Below are the calculated formation energy and volume per atom of 7 crystals that contain arsenic. The calculations used PET-OMAD-S as implemented in UPET 0.3.1. The mean atomic mass depends only on the formula of a crystal and is therefore not part of the calculated results.

```
crystal,structure,formation energy (eV/atom),volume per atom (Å³),mean atomic mass (u)
Al3GaAs2P2,P3m1,-0.4565,21.58,45.3
Al2Ga3As5,Cm,-0.3557,22.81,63.8
Ga3In4As2P5,R3m,-0.2461,23.90,69.5
AlGaSbAs,Pc,-0.2269,25.65,73.3
Cd2Sn2AsP3,Pc,-0.0612,25.81,78.8
In7As2P5,C2,-0.1998,26.17,79.2
In5As4P,R3m,-0.1947,27.67,90.5
```

If the crystals are listed by mean atomic mass, their volumes per atom come out in the same order as well.